Calculations with PET-OMat-S in UPET provide the density and volume per atom of 12 crystals that contain gallium, which are set out in the table below. The column of mean atomic masses stands apart from the rest, as these values follow from the formula rather than from the calculations.

```
crystal	mean atomic mass (u)	density (g/cm³)	volume per atom (Å³)
CeGa2Pd2 (P4/nmm)	98	8.41	19.44
GaAgTeSe (P4mm)	96	6.78	23.51
Y2Ga3N5 (I4/mmm)	46	6.22	12.21
Ga4InN5 (I-4m2)	46	6.14	12.55
Li2GaRh (F-43m)	47	5.74	13.49
GaCdGeH (P3m1)	64	5.65	18.79
Ga2AsN (P3m1)	57	5.47	17.33
GaIn3As2P2 (R3m)	78	4.89	26.57
Ga2HgS4 (I-4)	67	4.69	23.71
GaAlAs2 (C222)	62	4.32	23.68
Mg3Ga2N4 (C2/c)	30	4.22	11.72
GaP (R-3m)	50	3.97	21.07
```

Of all the crystals listed, GaIn3As2P2 shows the largest volume per atom (26.57 Å³), while the smallest volume per atom belongs to Mg3Ga2N4 (11.72 Å³). As a rough tendency, rather than a strict rule, the mean atomic mass is higher for those crystals whose volume per atom is larger. An exception can be seen in Ga2HgS4 compared with CeGa2Pd2, since Ga2HgS4 has a larger volume per atom (23.71 Å³ as opposed to 19.44 Å³) but a lower mean atomic mass (67 u as opposed to 98 u). Likewise, GaP has a larger volume per atom than GaCdGeH, with 21.07 Å³ as opposed to 18.79 Å³, but its mean atomic mass is lower: 50 u for GaP and 64 u for GaCdGeH.